# Calculated band gaps of crystals of space group R3

For 7 crystals of space group R3 we calculated the band gaps with LDA, running SIESTA 5.4.2, and the results are summarised below. The crystal structures had been relaxed beforehand with PBE. The mean atomic mass column is derived from the formula and is not a result of the runs.

| crystal | band gap (eV) | mean atomic mass (u) |
|---|---|---|
| SrMnFeBiO6 | 0.000 | 50 |
| Na2TaNbO6 | 2.541 | 42 |
| Sc2AlGaO6 | 4.354 | 28 |
| Co4Si3Ge | 0.000 | 49 |
| NaLiNb2O6 | 3.090 | 31 |
| Ni4Si3Ge | 0.000 | 49 |
| Si3C | 0.257 | 24 |

- The 4 crystals that contain oxygen have a mean band gap of 2.496 eV, against 0.086 eV for the rest.
- Crystals with a higher mean atomic mass tend to have a smaller band gap.
- The tendency does not hold for NaLiNb2O6 against Si3C: the mean atomic mass is higher for NaLiNb2O6 (31 u against 24 u), whereas its band gap is larger (3.090 eV against 0.257 eV).